Below are the density of states near the Fermi level and product of resistivity and mean free path of 10 crystals of two elements. The values come from PBE calculations done in FLEUR, not from measurement. The geometries used here come from an earlier relaxation with PBEsol. The mean atomic mass is listed for reference and follows from the formula, not from any calculation.

\begin{tabular}{lrrrr}
\hline
crystal & structure & DOS within 0.2 eV of the Fermi level (states/eV per atom) & resistivity × mean free path (×10⁻¹⁶ Ω m²) & mean atomic mass (u) \\
\hline
TiC & rock salt & 0.15 & 23.3 & 30 \\
HfH2 & I4/mmm & 0.17 & 18.7 & 60 \\
NiRu & R-3m & 1.30 & 4.6 & 80 \\
NiI & rock salt & 0.72 & 8.1 & 93 \\
HfN & rock salt & 0.30 & 6.5 & 96 \\
LuMg & CsCl type & 1.10 & 10.2 & 100 \\
WSi & CsCl type & 1.08 & 4.4 & 106 \\
InRh & CsCl type & 0.56 & 12.1 & 109 \\
InAg & WC type & 0.28 & 11.3 & 111 \\
AuIr & CsCl type & 1.56 & 4.9 & 195 \\
\hline
\end{tabular}

In most cases, the crystal with the larger product of resistivity and mean free path has the lower density of states near the Fermi level. Compare LuMg and HfN: LuMg has a larger product of resistivity and mean free path, 10.2 ×10⁻¹⁶ Ω m² against 6.5 ×10⁻¹⁶ Ω m², and still its density of states near the Fermi level of 1.10 states/eV per atom is higher than the 0.30 states/eV per atom of HfN. At the top of the range in product of resistivity and mean free path sits TiC with 23.3 ×10⁻¹⁶ Ω m², and at the bottom WSi with 4.4 ×10⁻¹⁶ Ω m².